**Crystals of space group P4/mmm that contain hydrogen and their calculated density of states near the Fermi level, lattice parameter c, volume per atom and formation energy**

This entry collects the density of states near the Fermi level, lattice parameter c, volume per atom and formation energy of 7 crystals of space group P4/mmm that contain hydrogen. The values are results of SCAN calculations performed with VASP.

```
crystal  DOS within 0.2 eV of the Fermi level (states/eV per atom)  c (Å)  volume per atom (Å³)  formation energy (eV/atom)
GaH2F                                                          0.1  3.902                11.149                      -0.748
SiTeH2                                                         0.3  5.372                15.425                       0.293
SiH2S                                                          0.2  4.322                12.133                       0.153
InH2F                                                          0.1  4.276                14.957                      -0.715
SiH2Se                                                         0.3  4.784                13.436                       0.242
ZnAgH2                                                         0.2  4.159                11.329                       0.502
ZnAuH2                                                         0.1  5.228                12.576                       0.535
```

The values of lattice parameter c lie between 3.902 Å, found for GaH2F, and 5.372 Å, found for SiTeH2. The volume per atom generally increases with the lattice parameter c. Where the lattice parameter c is larger, the volume per atom is for the most part larger too.

An exception is found in ZnAuH2 and InH2F. The lattice parameter c of ZnAuH2 is larger (5.228 Å against 4.276 Å), but its volume per atom, at 12.576 Å³, is smaller than that of InH2F, at 14.957 Å³. The volume per atom of SiH2S is 12.133 Å³, that of InH2F is 14.957 Å³, even though the two crystals hardly differ in lattice parameter c (4.322 Å and 4.276 Å).